### Table of degree of spin polarisation near the Fermi level and maximum atomic spin moment for crystals that contain iridium

I computed the degree of spin polarisation near the Fermi level and maximum atomic spin moment of 8 crystals that contain iridium at the PBEsol level with FLEUR, and the table below summarizes the values. The structures used here are those obtained from an earlier relaxation with PBE. Unlike the other columns, the mean atomic mass was not calculated but obtained from the formula.

| crystal | mean atomic mass (u) | degree of spin polarisation (%) | max. spin moment of an atom (μB) |
|---|---|---|---|
| NdAuIrSi3 (P-6m2) | 103 | 85.31 | 3.3 |
| Fe5Rh4Ir (P4/m) | 88 | 72.54 | 3.2 |
| Mn2FeIr (Heusler) | 89 | 80.77 | 2.7 |
| Fe4NiPtIr2 (C2/m) | 108 | 4.89 | 2.6 |
| Co2Ir (C2/c) | 103 | 1.17 | 1.6 |
| Co2NiIr (Pmmm) | 92 | 25.75 | 1.6 |
| Co3Ir (P6_3/mmc) | 92 | 1.47 | 1.5 |
| CoIr (C2/m) | 126 | 2.00 | 1.5 |

Of the crystals in the table, NdAuIrSi3 has the highest degree of spin polarisation near the Fermi level (85.31 %) and Co2Ir the lowest (1.17 %). The degree of spin polarisation near the Fermi level and the maximum atomic spin moment mostly rise together in this table: a higher degree of spin polarisation near the Fermi level usually goes with a larger maximum atomic spin moment. The tendency does not hold for CoIr and Co2Ir. The degree of spin polarisation near the Fermi level of CoIr is higher (2.00 %, against 1.17 % for Co2Ir). Its maximum atomic spin moment is smaller (1.5 μB, against 1.6 μB). Separating the 4 crystals that contain cobalt from the rest gives mean degrees of spin polarisation near the Fermi level of 7.60 % and 60.88 %, respectively.